For 6 point defects in crystals that contain selenium, we worked out the substitution energy and maximum atomic spin moment. The method was r2SCAN+D3(BJ), and the program was GPAW 26.7.0. The table shows the values.

```
crystal    crystal structure                      defect  substitution energy (eV)  max. spin moment of an atom (μB)
HgSe                  P3_221  Bi-doped, cell of 24 atoms                      1.42                              0.22
GaSe                   P-6m2  Fe-doped, cell of 32 atoms                      1.68                              3.52
WMoSeS3                   Cm  Fe-doped, cell of 24 atoms                      3.14                              2.38
PtSnSe2S2               P3m1   P-doped, cell of 36 atoms                      0.82                              0.18
MoSeS                  P-6m2  Sc-doped, cell of 24 atoms                     -0.17                              0.18
VMoTe3Se                P3m1  Br-doped, cell of 24 atoms                      0.04                              1.32
```

In most cases, a larger maximum atomic spin moment goes with a higher substitution energy. There may be exceptions. Fe-doped GaSe and Fe-doped WMoSeS3 go against this trend. The maximum atomic spin moment of Fe-doped GaSe is larger (3.52 μB against 2.38 μB). But its substitution energy is lower (1.68 eV against 3.14 eV). We only look at neutral defects. Their energies refer to exchange of atoms with the pure elements.